The table below lists the Drude plasma energy and lattice parameter a of 9 crystals of the CsCl type, all calculated with r2SCAN in the unnamed plane-wave code.

| crystal | Drude plasma energy (eV) | a (Å) |
|---|---|---|
| LiPd | 7.2 | 2.959 |
| AlPt | 8.2 | 3.066 |
| TiOs | 4.2 | 3.081 |
| MgRh | 7.2 | 3.090 |
| TiAl | 4.5 | 3.172 |
| HfOs | 4.0 | 3.245 |
| ZrOs | 4.8 | 3.273 |
| LiIn | 8.1 | 3.375 |
| BaZn | 5.0 | 4.080 |

Among the crystals in the table, AlPt has the highest Drude plasma energy, at 8.2 eV, and HfOs the lowest, at 4.0 eV. The lattice parameter a does not follow the Drude plasma energy in any evident way here. No simple trend appears in the series TiOs 4.2 eV, ZrOs 4.8 eV, HfOs 4.0 eV. A single element moves down its group, yet the Drude plasma energy goes up at some steps and down at others. If the table is divided into the 3 crystals that contain osmium and the others, the mean Drude plasma energy of the two groups is 4.3 eV and 6.7 eV respectively.